This table summarises the density, formation energy and lattice parameter a of 14 crystals of the CsCl type. The values are not measured but were calculated with SevenNet-0 in SevenNet. Unlike the other quantities, the mean atomic mass is not calculated but derived from the chemical formula.

```
crystal  density (g/cm³)  mean atomic mass (u)  formation energy (eV/atom)  a (Å)
TaMo               13.58                 138.4                     -0.2992   3.24
FeNi                8.24                  57.3                      0.0304   2.85
CoGe                8.82                  65.8                     -0.0547   2.92
LiCu                4.64                  35.2                      0.0240   2.93
PdRu               11.81                 103.7                      0.4661   3.08
FePd                9.46                  81.1                     -0.0146   3.05
VFe                 7.38                  53.4                     -0.1974   2.89
RuSi                8.44                  64.6                     -0.6058   2.94
TiPt               12.52                 121.5                     -0.8759   3.18
TiPd                7.96                  77.1                     -0.5280   3.18
LiF                 2.58                  13.0                     -2.6515   2.56
FePt               14.53                 125.5                     -0.1130   3.06
BeNi                6.36                  33.9                     -0.4841   2.60
YMg                 3.42                  56.6                     -0.1098   3.80
```

Within this set, the largest lattice parameter a belongs to YMg (3.80 Å), while the smallest lattice parameter a is found for LiF (2.56 Å). The mean atomic mass and the lattice parameter a rise together in most cases, though not in every pair of crystals. FePd departs from this tendency. Its mean atomic mass is higher than that of YMg (81.1 u against 56.6 u), yet its lattice parameter a is smaller (3.05 Å against 3.80 Å). Another such case is that of FeNi and LiCu. The mean atomic mass of FeNi, 57.3 u, is higher than that of LiCu, 35.2 u, whereas the lattice parameter a of FeNi (2.85 Å) is smaller than that of LiCu (2.93 Å). A regular increase in the lattice parameter a is seen when a single element is replaced by heavier members of its group: FeNi 2.85 Å, FePd 3.05 Å, FePt 3.06 Å. A similar mean atomic mass does not guarantee a similar lattice parameter a: FeNi and YMg, at 57.3 u and 56.6 u, have a lattice parameter a of 2.85 Å and 3.80 Å respectively.